# Crystals that contain carbon: elastic constant C44 and lattice thermal conductivity at 300 K

I ran PBEsol calculations in VASP 6.6.1 for 11 crystals that contain carbon, and the table collects their elastic constant C44 and lattice thermal conductivity at 300 K.

```
crystal    structure  C44 (GPa)  lattice thermal conductivity at 300 K (W/(m K))
SiC              R3m      158.4                                            383.4
SnC      zinc blende      118.3                                            156.6
Si7SnC8        F-43m      210.0                                            149.6
Si7PbC8        F-43m      194.4                                            117.7
TiSiC2           R3m       24.1                                            107.7
TiC      zinc blende       56.1                                             61.1
Al2CO          I-42d      121.1                                             43.1
CdCN2           R-3m       11.6                                              6.5
Cs2PdC2        P-3m1        4.2                                              5.5
ZnCO3           R-3c       43.5                                              5.2
CaCO3           R-3c       34.7                                              3.0
```

The highest lattice thermal conductivity at 300 K in the table belongs to SiC (383.4 W/(m K)), the lowest to CaCO3 (3.0 W/(m K)). I see a general tendency for a higher lattice thermal conductivity at 300 K to go with a higher elastic constant C44. One case against the trend: for SiC the lattice thermal conductivity at 300 K is 383.4 W/(m K) and the elastic constant C44 is 158.4 GPa, for Si7SnC8 the lattice thermal conductivity at 300 K is 149.6 W/(m K) and the elastic constant C44 is 210.0 GPa. The higher lattice thermal conductivity at 300 K here comes with the lower elastic constant C44. Averaged over the 4 crystals that contain silicon, the lattice thermal conductivity at 300 K is 189.6 W/(m K), against 40.1 W/(m K) for the rest.